**Table of shear modulus, longitudinal speed of sound and Debye temperature for crystals that contain iron**

This table collects calculated values of shear modulus, longitudinal speed of sound and Debye temperature for 11 crystals that contain iron. The calculations used MEAM as implemented in LAMMPS.

\begin{tabular}{lrrrr}
\hline
crystal & structure & shear modulus (GPa) & longitudinal speed of sound (km/s) & elastic Debye temperature (K) \\
\hline
Mn2FeCo5 & I4/mmm & 46.0 & 5.51 & 350.0 \\
MnFe2Ni5 & Cmmm & 70.0 & 5.70 & 428.7 \\
FeCo3 & C2/m & 76.1 & 6.02 & 444.2 \\
MnFeCo6 & P4/mmm & 77.5 & 5.95 & 447.9 \\
MnFe2 & Fmmm & 74.2 & 5.80 & 450.8 \\
FeCo2Ni2 & C2/m & 80.1 & 6.00 & 454.4 \\
MnFeCoNi5 & Pmm2 & 81.1 & 5.87 & 457.8 \\
Fe3Co & Fm-3m & 79.8 & 6.11 & 462.4 \\
Fe5Co2 & C2/m & 81.6 & 6.07 & 466.2 \\
Fe7Co & Cmmm & 80.8 & 6.01 & 466.2 \\
MnFe2CoNi8 & Pmm2 & 85.7 & 5.92 & 469.9 \\
\hline
\end{tabular}

Where the Debye temperature is higher, the shear modulus is usually higher too. Compare MnFe2 with FeCo3. The Debye temperature is 450.8 K for MnFe2 and 444.2 K for FeCo3. The shear modulus, however, is 74.2 GPa for MnFe2 and 76.1 GPa for FeCo3, so it is lower for MnFe2.